This table gives computed formation energies for 10 crystals that contain tungsten. The calculations used PBEsol as implemented in Quantum ESPRESSO 7.5. The mean atomic mass column requires no calculation. The formula alone determines it.

```
crystal	mean atomic mass (u)	formation energy (eV/atom)
Re2WMoO12 (P4mm)	53	-1.908
NbW2Mo2Si10 (Fmmm)	62	-0.533
WS3 (P6/mmm)	70	-0.081
Zr2W3N5 (I4/mmm)	80	-0.728
TiWSiGe (Pmm2)	83	-0.279
ZrWC (Ima2)	96	0.020
Hf3W3Si2C4 (P3m1)	99	-0.394
WMo (P2_1/m)	140	-0.007
RuW3 (Pm-3n)	163	0.089
Hf2W (Cmmm)	180	0.166
```

A higher mean atomic mass usually goes with a higher formation energy in this set. Hf3W3Si2C4 and WS3 form an exception. Hf3W3Si2C4 leads in mean atomic mass, with 99 u against 70 u. Its formation energy is lower nonetheless, with -0.394 eV/atom against -0.081 eV/atom.